# Calculated density of states near the Fermi level, surface energy and work function of films with (010) faces

Using VASP 6.6.1 with PBE, density of states near the Fermi level, surface energy and work function were computed for 15 films with (010) faces, and these values make up the table below.

| crystal | crystal structure | film | DOS within 0.2 eV of the Fermi level (states/eV per atom) | surface energy (J/m²) | work function (eV) |
|---|---|---|---|---|---|
| Ta2NbCN2(010) | Amm2 | 18.5 Å | 0.38 | 3.121 | 4.461 |
| TaWMo(010) | Cmmm | 20.3 Å | 0.58 | 2.968 | 4.581 |
| CoNiSi2(010) | Pmc2_1 | 11.7 Å | 0.51 | 2.914 | 4.181 |
| FeCo(010) | Amm2 | 4.0 Å | 0.89 | 2.212 | 4.726 |
| Zr2HfTiN2(010) | Amm2 | 3.8 Å | 0.98 | 2.137 | 3.530 |
| Zr2NiP(010) | P2_1/m | 5.5 Å | 1.17 | 1.974 | 3.496 |
| W3Si4Ge2(010) | Fmm2 | 13.9 Å | 0.55 | 1.884 | 4.334 |
| Ti2Al3Cu(010) | Cm | 7.7 Å | 0.99 | 1.778 | 4.008 |
| AlNiCu(010) | Cm | 6.8 Å | 0.68 | 1.701 | 4.382 |
| Zr3Ti2C5(010) | C2/m | 6.9 Å | 0.21 | 1.532 | 3.972 |
| CuPtSn2(010) | Pnnm | 7.1 Å | 0.51 | 0.818 | 4.095 |
| Ca2ZnPt(010) | Amm2 | 8.4 Å | 0.53 | 0.688 | 3.010 |
| Mg3ZnIn2(010) | P-62m | 5.0 Å | 0.44 | 0.559 | 3.944 |
| ZnCuS2(010) | Pmc2_1 | 19.5 Å | 0.71 | 0.395 | 5.663 |
| BaSb2(010) | C2/m | 7.7 Å | 0.57 | 0.305 | 3.279 |

Reading down the column, Zr2NiP(010) has the highest density of states near the Fermi level, 1.17 states/eV per atom, and Zr3Ti2C5(010) the lowest, 0.21 states/eV per atom. For this set, knowing surface energy tells us little about density of states near the Fermi level.